Change in volume per atom and density of states near the Fermi level of point defects in crystals that contain aluminium

This table lists change in volume per atom and density of states near the Fermi level for 8 point defects in crystals that contain aluminium, all calculated with PBEsol in VASP 6.6.1.

```json
[
  {"crystal": "GaAl3As4", "crystal structure": "C2/m", "defect": "25% Se, −1.2% biaxial strain in the (11-20) plane", "change in volume (%)": 0.4, "DOS within 0.4 eV of the Fermi level (states/eV per atom)": 0.187},
  {"crystal": "ZrAl3", "crystal structure": "I4/mmm", "defect": "12.5% Y", "change in volume (%)": 1.4, "DOS within 0.4 eV of the Fermi level (states/eV per atom)": 0.263},
  {"crystal": "La3Al11", "crystal structure": "Immm", "defect": "4.55% Zn", "change in volume (%)": -0.4, "DOS within 0.4 eV of the Fermi level (states/eV per atom)": 0.334},
  {"crystal": "Ti5Al2C3", "crystal structure": "R-3m", "defect": "16.7% Pb", "change in volume (%)": 1.4, "DOS within 0.4 eV of the Fermi level (states/eV per atom)": 0.340},
  {"crystal": "ZnAl4Ni", "crystal structure": "I422", "defect": "Cu-doped, cell of 24 atoms", "change in volume (%)": 1.1, "DOS within 0.4 eV of the Fermi level (states/eV per atom)": 0.354},
  {"crystal": "VAlC2", "crystal structure": "P3m1", "defect": "25% Zn, +2% biaxial strain in the (0001) plane", "change in volume (%)": -0.3, "DOS within 0.4 eV of the Fermi level (states/eV per atom)": 0.375},
  {"crystal": "Al4CoNi3", "crystal structure": "R-3m", "defect": "Mn-doped, cell of 32 atoms", "change in volume (%)": 0.3, "DOS within 0.4 eV of the Fermi level (states/eV per atom)": 0.544},
  {"crystal": "AlFe3", "crystal structure": "Cu3Au type", "defect": "4.17% Pd", "change in volume (%)": 1.2, "DOS within 0.4 eV of the Fermi level (states/eV per atom)": 0.754}
]
```

Between change in volume per atom and density of states near the Fermi level there's no clear relation in this table. The range of density of states near the Fermi level runs from 0.187 states/eV per atom for GaAl3As4 with 25% Se up to 0.754 states/eV per atom for AlFe3 with 4.17% Pd.